Let's start with the table. It has 13 crystals of space group R3m, and the volume per atom and Fermi velocity for each come from calculations with AM05 in SIESTA.

```json
[
  {"crystal": "NaTiBrN", "volume per atom (Å³)": 16.05, "mean Fermi velocity (×10⁵ m/s)": 1.52},
  {"crystal": "CoPdSO", "volume per atom (Å³)": 12.58, "mean Fermi velocity (×10⁵ m/s)": 2.47},
  {"crystal": "MnZnSeS", "volume per atom (Å³)": 17.36, "mean Fermi velocity (×10⁵ m/s)": 2.77},
  {"crystal": "CuBiSe2", "volume per atom (Å³)": 27.14, "mean Fermi velocity (×10⁵ m/s)": 3.28},
  {"crystal": "GaAuTeSe", "volume per atom (Å³)": 28.25, "mean Fermi velocity (×10⁵ m/s)": 3.44},
  {"crystal": "CuBiTe2", "volume per atom (Å³)": 32.78, "mean Fermi velocity (×10⁵ m/s)": 3.53},
  {"crystal": "CuBiS2", "volume per atom (Å³)": 23.21, "mean Fermi velocity (×10⁵ m/s)": 4.03},
  {"crystal": "AuSbAsCl", "volume per atom (Å³)": 23.82, "mean Fermi velocity (×10⁵ m/s)": 4.95},
  {"crystal": "AuSbAsBr", "volume per atom (Å³)": 24.81, "mean Fermi velocity (×10⁵ m/s)": 5.33},
  {"crystal": "AuSbAsI", "volume per atom (Å³)": 27.26, "mean Fermi velocity (×10⁵ m/s)": 5.92},
  {"crystal": "AgTe3", "volume per atom (Å³)": 27.48, "mean Fermi velocity (×10⁵ m/s)": 6.40},
  {"crystal": "SnPbBiP", "volume per atom (Å³)": 33.71, "mean Fermi velocity (×10⁵ m/s)": 7.17},
  {"crystal": "SbTe3", "volume per atom (Å³)": 30.76, "mean Fermi velocity (×10⁵ m/s)": 7.74}
]
```

- The Fermi velocity spans from 1.52 ×10⁵ m/s for NaTiBrN up to 7.74 ×10⁵ m/s for SbTe3.
- So Fermi velocity and volume per atom tend to rise together, and a higher Fermi velocity generally means a larger volume per atom.
- If you compare AuSbAsBr with GaAuTeSe, it goes against the trend. AuSbAsBr has the higher Fermi velocity (5.33 ×10⁵ m/s against 3.44 ×10⁵ m/s), and still its volume per atom (24.81 Å³) is smaller than that of GaAuTeSe (28.25 Å³).
- Likewise for AuSbAsI and CuBiTe2: AuSbAsI comes with the higher Fermi velocity (5.92 ×10⁵ m/s versus 3.53 ×10⁵ m/s), and still the volume per atom of AuSbAsI is smaller than that of CuBiTe2, 27.26 Å³ as opposed to 32.78 Å³.
- Take the 4 crystals that contain antimony. Their mean Fermi velocity is 5.99 ×10⁵ m/s. For the remaining crystals it's 3.85 ×10⁵ m/s.
- Look at AuSbAsCl 4.95 ×10⁵ m/s, AuSbAsBr 5.33 ×10⁵ m/s, AuSbAsI 5.92 ×10⁵ m/s. Going down the group, the Fermi velocity rises every time.